Computed densities of states near the Fermi level across crystals of three elements

We report the densities of states near the Fermi level of 16 crystals of three elements, calculated at the vdW-DF-cx level with SIESTA 5.4.2. Crystal structures were relaxed beforehand with PBE+D3(BJ). Mean atomic masses follow directly from the chemical formulae and were not computed.

```
crystal  structure  mean atomic mass (u)  DOS within 0.2 eV of the Fermi level (states/eV per atom)
TiVCl6       P-31m                    39                                                      0.670
NbWO4        P-6m2                    57                                                      0.423
TaSbCl        P3m1                   113                                                      0.427
VWSe4        P-6m2                    92                                                      0.247
NbWS4        P-6m2                    67                                                      0.425
NbReSe4      P-6m2                    99                                                      0.735
ReMoS4       P-6m2                    68                                                      0.570
Mo2PSe2       R-3m                    76                                                      0.824
VSnSe4        P2/m                    81                                                      0.555
CaS3N          R-3                    30                                                      0.146
CuSnO2        P4mm                    54                                                      0.469
PtSnSe4       C2/m                   105                                                      0.126
TiReSe4      P-6m2                    92                                                      0.721
ReWS4        P-6m2                    83                                                      0.590
HfVTe4        P2/m                   123                                                      0.527
ZrPtSe4      P-3m1                   100                                                      0.150
```

We see no systematic dependence of mean atomic mass on density of states near the Fermi level here. Crystals that contain rhenium (4 in total) have a mean density of states near the Fermi level of 0.654 states/eV per atom, against 0.416 states/eV per atom for the others.